# Values of mean nearest-neighbour distance and density in crystals with the half-Heusler structure

We computed the mean nearest-neighbour distance and density of 11 crystals with the half-Heusler structure at the PET-OMAD-S+D3(BJ) level in UPET, and the table gathers the values. We include the mean atomic mass for reference. It is obtained from the formula, not computed.

| crystal | mean nearest-neighbour distance (Å) | mean atomic mass (u) | density (g/cm³) |
|---|---|---|---|
| ZrRhAs | 2.5891 | 89.7 | 8.4 |
| HfRhAs | 2.5806 | 118.8 | 11.2 |
| ScNiSb | 2.5789 | 75.1 | 7.1 |
| TiPtGe | 2.5361 | 105.2 | 10.4 |
| TiPtSi | 2.5052 | 90.3 | 9.3 |
| LiZnAs | 2.5044 | 49.1 | 5.1 |
| TiRhAs | 2.4981 | 75.2 | 7.8 |
| LaOF | 2.4871 | 58.0 | 6.1 |
| SrHF | 2.4734 | 35.9 | 3.8 |
| LiZnP | 2.4185 | 34.4 | 3.9 |
| LiZnN | 2.0758 | 28.8 | 5.2 |

Crystals with a higher mean atomic mass mostly show a larger mean nearest-neighbour distance too, although not every pair need follow this. Compare TiPtGe and ZrRhAs. TiPtGe has the higher mean atomic mass, 105.2 u against 89.7 u, yet the mean nearest-neighbour distance of TiPtGe, at 2.5361 Å, is smaller than the 2.5891 Å of ZrRhAs. The tendency also fails for TiPtSi compared with ScNiSb. The mean atomic mass of TiPtSi is higher (90.3 u against 75.1 u), and yet its mean nearest-neighbour distance is smaller than that of ScNiSb (2.5052 Å against 2.5789 Å). The mean nearest-neighbour distance grows steadily along LiZnN 2.0758 Å, LiZnP 2.4185 Å, LiZnAs 2.5044 Å, as one element is replaced by the next one down its group. Looking at the mean nearest-neighbour distance, the largest value belongs to ZrRhAs (2.5891 Å) and the smallest to LiZnN (2.0758 Å).